**Poisson's ratio, elastic constant C33, mean nearest-neighbour distance and density, crystals of space group P6_3/mmc**

The Poisson's ratio, elastic constant C33, mean nearest-neighbour distance and density of 6 crystals of space group P6_3/mmc were calculated with r2SCAN+D3(BJ), using the unnamed code, and are given in the table.

```
crystal  Poisson's ratio  C33 (GPa)  mean nearest-neighbour distance (Å)  density (g/cm³)
NbSe2               0.29       48.9                                 2.60             6.23
MoSe2               0.22       52.0                                 2.52             6.87
WSe2                0.20       52.8                                 2.53             9.22
TaSe2               0.27       52.4                                 2.59             8.43
MoS2                0.22       53.9                                 2.40             4.95
NbTe2               0.26       51.5                                 2.80             7.09
```

- The highest Poisson's ratio belongs to NbSe2 (0.29), the lowest Poisson's ratio to WSe2 (0.20).
- Crystals with a higher elastic constant C33 mostly have a lower Poisson's ratio, with some exceptions.
- Compare TaSe2 and MoSe2. TaSe2 has a higher elastic constant C33 (52.4 GPa vs 52.0 GPa), but its Poisson's ratio is higher: 0.27 vs 0.22.